The table below lists the density of states near the Fermi level and maximum shift of a host atom of 11 titanium vacancies, all calculated with LDA in VASP.

| crystal | crystal structure | defect | DOS within 0.4 eV of the Fermi level (states/eV per atom) | max. shift of a host atom (Å) |
|---|---|---|---|---|
| TiNi5 | F-43m | Ti vacancy, cell of 23 atoms | 1.34 | 0.061 |
| TiMo | Cmmm | Ti vacancy, cell of 31 atoms | 1.04 | 0.118 |
| Ti4CN | Cmmm | Ti vacancy (next to 1 C and 2 N), cell of 23 atoms | 0.71 | 0.118 |
| Ti4NbIr2Re | R-3m | Ti vacancy (14-fold site), cell of 31 atoms | 0.60 | 2.539 |
| TiMoN2 | P-3m1 | Ti vacancy, cell of 35 atoms | 0.45 | 0.129 |
| HfTiN2 | P4/mmm | Ti vacancy, cell of 31 atoms | 0.38 | 0.093 |
| HfTi2N2O | I4mm | Ti vacancy (next to 5 N and 1 O), cell of 29 atoms | 0.36 | 0.143 |
| TiVSi4 | P2/c | Ti vacancy, cell of 23 atoms | 0.35 | 0.135 |
| HfTi2WSi8 | Pm | Ti vacancy (site 1 of 2), cell of 23 atoms | 0.31 | 0.161 |
| ZrTiN2 | R-3m | Ti vacancy, cell of 27 atoms | 0.28 | 0.116 |
| Ti2CN | R-3m | Ti vacancy, +1.5% biaxial strain in the (0001) plane, cell of 27 atoms | 0.22 | 0.103 |

In this table, the density of states near the Fermi level and the maximum shift of a host atom show no clear relation to each other. Of all the crystals in the table, the Ti vacancy in Ti4NbIr2Re has the largest maximum shift of a host atom, at 2.539 Å, and the Ti vacancy in TiNi5 has the smallest, at 0.061 Å.